**Films that contain silicon: density of states near the Fermi level and work function**

This table lists density of states near the Fermi level and work function for 17 films that contain silicon. All values were calculated with r2SCAN in VASP. The structures used here come from an earlier relaxation with PBE.

| crystal | crystal structure | film | DOS within 0.2 eV of the Fermi level (states/eV per atom) | work function (eV) |
|---|---|---|---|---|
| LaIrSi3(100) | I4mm | 8.6 Å | 0.451 | 4.08 |
| PdSi(100) | Pnma | 5.6 Å | 0.429 | 5.00 |
| TaAlSiC(11-20) | R3m | 7.6 Å | 0.191 | 4.13 |
| CoPdSi2(100) | P2_1 | 13.9 Å | 0.465 | 4.71 |
| W3Si5Ge(010) | Fmm2 | 6.9 Å | 0.622 | 4.34 |
| NiSi(001) | P2_13 | 4.5 Å | 0.384 | 4.82 |
| CoMoSi(110) | half-Heusler | 5.9 Å | 0.532 | 4.78 |
| NiRuSi4(101) | P4/mmm | 9.6 Å | 0.511 | 5.14 |
| LaIr2Si2(100) | I4/mmm | 6.2 Å | 0.570 | 4.18 |
| NiIrSi2(010) | Pmc2_1 | 6.0 Å | 0.590 | 4.81 |
| W2MoSi6(001) | – | 10 Å, W at the surface | 0.483 | 4.98 |
| CaCu2Si2(100) | I4/mmm | 8.1 Å | 0.394 | 4.17 |
| ZrSi(010) | Pnma | 7.6 Å | 0.417 | 3.51 |
| NbReSi(10-10) | P-62m | 5.9 Å | 0.867 | 4.48 |
| TiRuSi(001) | Pnma | 14.5 Å | 0.744 | 3.55 |
| Ta2NbSi6(001) | C222 | 6.6 Å | 0.798 | 4.21 |
| NiPdSi2(100) | Pmn2_1 | 5.1 Å | 0.363 | 4.56 |

- The density of states near the Fermi level ranges from 0.191 states/eV per atom for TaAlSiC(11-20) to 0.867 states/eV per atom for NbReSi(10-10).
- The density of states near the Fermi level does not follow the work function in any clear way here.
- CaCu2Si2(100) and Ta2NbSi6(001) share almost the same work function: 4.17 eV against 4.21 eV. Their density of states near the Fermi level differs clearly: 0.394 states/eV per atom against 0.798 states/eV per atom.